## Data brief: maximum gap near the Fermi level and substitution energy of germanium-doped crystals

Each row is one of 9 germanium-doped crystals. The columns give maximum gap near the Fermi level and substitution energy. Every value was calculated with PBE, using GPAW.

| crystal | crystal structure | defect | max. gap near the Fermi level (eV) | substitution energy (eV) |
|---|---|---|---|---|
| Cu2ZnSnSe4 | I-42m | Ge-doped, cell of 32 atoms | 0.26 | 0.287 |
| InAlN2 | Pmc2_1 | Ge-doped, +0.8% biaxial strain in the (001) plane, cell of 32 atoms | 1.21 | 0.695 |
| BAs | – | Ge-doped, sheet, cell of 32 atoms | 0.74 | 0.725 |
| YScInN3 | Imm2 | Ge-doped, cell of 30 atoms | 0.79 | 0.885 |
| AlInAsP | Pm | Ge-doped, cell of 24 atoms | 0.64 | 1.579 |
| V3Sb3N8 | R3 | Ge-doped, cell of 28 atoms | 1.02 | 1.677 |
| Si3N4 | I-43d | Ge-doped, cell of 28 atoms | 3.70 | 2.296 |
| ScAl2InN4 | Pm | Ge-doped, cell of 32 atoms | 0.76 | 4.173 |
| TaNO | P2_1/c | Ge-doped, cell of 24 atoms | 0.50 | 7.169 |

The largest maximum gap near the Fermi level belongs to Ge-doped Si3N4, at 3.70 eV. The smallest belongs to Ge-doped Cu2ZnSnSe4, at 0.26 eV. There is no clear pattern between the maximum gap near the Fermi level and the substitution energy in this data.

Each defect is neutral. Its energy counts atoms as exchanged with the pure elements.